This table contains volume per atom and degree of spin polarisation near the Fermi level of 10 crystals of space group Pmm2. The values come from PBE calculations run in SIESTA. With PBE, volumes are usually slightly overestimated and densities correspondingly slightly underestimated.

```
crystal	volume per atom (Å³)	degree of spin polarisation (%)
CoNiCu2	11.415	63
Co3Ag3Sn2	16.628	68
Co5CuSn2	13.286	67
FeCoPd	12.947	59
MnNi2Pt	12.940	45
Fe2Ni3Pt3	13.190	56
Co3Ir	11.977	24
Ni2PdPt	13.348	78
FeCoNi	11.191	60
TiFeSb2O6	13.827	81
```

Volume per atom and degree of spin polarisation near the Fermi level tend to move together here. Crystals with a larger volume per atom mostly show a higher degree of spin polarisation near the Fermi level. Compared with FeCoNi, MnNi2Pt has a larger volume per atom (12.940 Å³ against 11.191 Å³) but a lower degree of spin polarisation near the Fermi level (45 % against 60 %), contrary to the tendency. The degree of spin polarisation near the Fermi level ranges from 24 % for Co3Ir to 81 % for TiFeSb2O6.